**Calculated band gap and mean nearest-neighbour distance of sheets that contain antimony**

For each of 8 sheets that contain antimony, the table gives the band gap and mean nearest-neighbour distance as calculated with LDA in VASP.

```
crystal            form  band gap (eV)  mean nearest-neighbour distance (Å)
GeBiSbTe4  single layer            0.4                               2.9553
InSbTeSe2  single layer            0.0                               2.7737
ZrVSb2Cl2  single layer            0.0                               2.5680
GeBiSbSe4  single layer            0.0                               2.7640
Bi3SbTe6   single layer            0.8                               3.0264
GeBiSbS4   single layer            0.0                               2.6421
BiSbSe3        2 layers            0.3                               2.8381
Sb2S3          2 layers            0.9                               2.4985
```

The 3 crystals that contain selenium have a mean band gap of 0.1 eV, the remaining ones 0.4 eV. Within this set, the mean nearest-neighbour distance gives no useful indication of the band gap.